# The Young's modulus and volume per atom of crystals of two elements

The table lists the Young's modulus and volume per atom of 9 crystals of two elements. All values were calculated with PBEsol in GPAW.

```
crystal,Young's modulus (GPa),volume per atom (Å³)
Na3Sb (Fm-3m),29.82,25.8
NaGe2 (CdI2 type),43.78,23.3
SiGe (wurtzite),136.73,21.4
MgPd (R-3m),82.50,16.1
ReGe2 (C2/m),262.26,15.8
WGe (WC type),274.71,15.6
WSi2 (I4/mmm),464.71,13.4
SnO2 (rutile),232.52,12.1
FeCo3 (Cu3Au type),260.64,10.7
```

Crystals with a higher Young's modulus mostly have a smaller volume per atom. ReGe2 is an exception. Its Young's modulus is higher than that of SnO2, 262.26 GPa against 232.52 GPa. Yet its volume per atom is larger, 15.8 Å³ against 12.1 Å³. In volume per atom, Na3Sb leads the table with 25.8 Å³. FeCo3 comes last with 10.7 Å³.